The volume per atom and formation energy of 10 crystals that contain ruthenium are listed below. They were computed with VASP, using PBE.

```
crystal            volume per atom (Å³)  formation energy (eV/atom)
Hf2RuSiN4 (Pmmm)                  10.68                     −0.7792
NiRu3Si4 (R3)                     12.82                     −0.5730
PdRuSi (P-62m)                    14.19                     −0.3975
Al2Ru (Pmmn)                      16.77                     −0.3358
FeRuSi4 (P4/mmm)                  13.96                     −0.2792
TaCo2Ru (P4/mmm)                  12.98                     −0.2099
TiCoRuW (P4mm)                    13.99                     −0.1804
ZrCrRu2 (P4/mmm)                  15.48                     −0.1299
RuPbSe4 (Cmmm)                    26.99                      0.0566
NbAgRu2 (Heusler)                 15.66                      0.1946
```

The formation energy ranges from −0.7792 eV/atom for Hf2RuSiN4 to 0.1946 eV/atom for NbAgRu2. The volume per atom and the formation energy tend to rise together. Where the volume per atom is larger, the formation energy is mostly higher too. PdRuSi does not fit the pattern when set beside TaCo2Ru. Its volume per atom is larger (14.19 Å³ against 12.98 Å³). Its formation energy is lower (−0.3975 eV/atom against −0.2099 eV/atom). If only the 4 crystals that contain silicon are counted, the mean formation energy is −0.5072 eV/atom. The other crystals give a mean of −0.1008 eV/atom. Densities from PBE are usually slightly too low. This is because the volumes are slightly larger than measured.